## Computed values: density, volume per atom and formation energy of crystals of space group Cm

The table below lists the density, volume per atom and formation energy of 11 crystals of space group Cm, all calculated with PBEsol in VASP.

| crystal | density (g/cm³) | volume per atom (Å³) | formation energy (eV/atom) |
|---|---|---|---|
| CaMgMn3O8 | 4.27 | 10.69 | -2.20 |
| Li3AuH4O4 | 4.46 | 8.86 | -1.30 |
| Ga4AsP3 | 4.48 | 20.69 | -0.38 |
| YAl3Ga2N6 | 4.59 | 11.86 | -1.12 |
| Cu2SnS3 | 4.82 | 19.64 | -0.31 |
| Ga5SbAs4 | 5.38 | 23.78 | -0.26 |
| Al3Ga3Sb2N4 | 5.44 | 15.01 | -0.47 |
| Ga3InSb3As | 5.58 | 28.44 | -0.13 |
| In7As2P3N2 | 5.61 | 22.72 | -0.05 |
| ScNbSiGeTe8 | 6.37 | 27.34 | -0.38 |
| VW3Si6Ge2 | 9.34 | 13.58 | -0.36 |

Among these crystals, Ga3InSb3As has the largest volume per atom (28.44 Å³). The smallest value, 8.86 Å³, is found for Li3AuH4O4. One trend stands out: when the formation energy is higher, the volume per atom is in most cases larger too. Looking closely, Cu2SnS3 and ScNbSiGeTe8 do not fit the pattern. The formation energy is -0.31 eV/atom for Cu2SnS3 and -0.38 eV/atom for ScNbSiGeTe8, while the volume per atom is 19.64 Å³ for Cu2SnS3 and 27.34 Å³ for ScNbSiGeTe8, so the volume per atom of Cu2SnS3 is smaller. Here is another way to group the data. Taking only the 4 crystals that contain arsenic, the mean volume per atom is 23.91 Å³. All the others give 15.28 Å³.